# Mean nearest-neighbour distance and band gap of crystals of two elements

We calculated the mean nearest-neighbour distance and band gap of 9 crystals of two elements with r2SCAN+D4. The runs were done in the unnamed plane-wave code. The table shows the results.

| crystal | structure | mean nearest-neighbour distance (Å) | band gap (eV) |
|---|---|---|---|
| CF4 | C2/c | 1.3236 | 10.49 |
| SiO2 | rutile | 1.7579 | 6.61 |
| SiC | zinc blende | 1.8821 | 1.71 |
| CaF2 | rutile | 2.2416 | 7.62 |
| CaF2 | Pnnm | 2.2417 | 7.62 |
| GaP | wurtzite | 2.3488 | 1.77 |
| CdS | zinc blende | 2.5356 | 1.57 |
| GaSb | wurtzite | 2.6401 | 0.45 |
| InBi | zinc blende | 2.9144 | 0.00 |

- The largest value of the band gap is 10.49 eV, for CF4. The smallest is 0.00 eV, for InBi.
- The mean nearest-neighbour distance and the band gap tend to move in opposite directions. A larger mean nearest-neighbour distance mostly goes with a smaller band gap.
- Compare CaF2 (Pnnm) and SiC. CaF2 (Pnnm) has a larger mean nearest-neighbour distance, 2.2417 Å against 1.8821 Å. Yet its band gap is larger, 7.62 eV against 1.71 eV.
- Split the table into the 3 crystals that contain fluorine and the rest. The mean band gap is 8.58 eV for the first group and 2.02 eV for the second.